Here I report calculated mean nearest-neighbour distance, density and formation energy for 17 crystals that contain nitrogen. All values come from r2SCAN calculations carried out in VASP 6.6.1.

| crystal | mean nearest-neighbour distance (Å) | density (g/cm³) | formation energy (eV/atom) |
|---|---|---|---|
| Hf2SiN4 (spinel) | 1.9278 | 9.1 | -1.5142 |
| HfCdN2 (I4_1/amd) | 2.2089 | 10.4 | -0.9709 |
| AlGaIn2N4 (Aem2) | 1.9635 | 6.1 | -0.6130 |
| Hf2TaN (Cmmm) | 2.1944 | 14.2 | -0.8955 |
| ZrHf2W3N6 (P3) | 2.0927 | 12.9 | -1.1848 |
| ZrV3N4 (Pm-3m) | 2.1312 | 6.4 | -1.2602 |
| ZnCdIN (R3m) | 2.4621 | 7.0 | 0.1030 |
| Ti8Mo4CN3 (P-3m1) | 2.2829 | 6.5 | -0.8224 |
| Zr2WMo3N6 (Cm) | 2.1782 | 9.5 | -0.8550 |
| Zr2CN (P3m1) | 2.3056 | 6.9 | -1.5734 |
| Ta2W4CN5 (P3m1) | 2.1943 | 15.7 | -0.4507 |
| Sc5GaN6 (P-6m2) | 2.1255 | 4.0 | -1.7750 |
| Zr2HfMoC2N2 (Pm) | 2.2449 | 8.5 | -0.8572 |
| Hf5P2CN2 (Cm) | 2.2808 | 11.6 | -1.3673 |
| Cd4IN6Cl (C2) | 1.9696 | 6.5 | 0.3855 |
| Ga3AsN2 (Cmc2_1) | 2.0537 | 6.0 | -0.4234 |
| P3N5 (Imm2) | 1.6584 | 3.6 | -0.4055 |

Within this table, the formation energy and the density appear to be unrelated. In terms of formation energy, Cd4IN6Cl (0.3855 eV/atom) and Sc5GaN6 (-1.7750 eV/atom) mark the two ends of the set. The 3 crystals that contain cadmium have a mean formation energy of -0.1608 eV/atom, against -0.9998 eV/atom for the rest.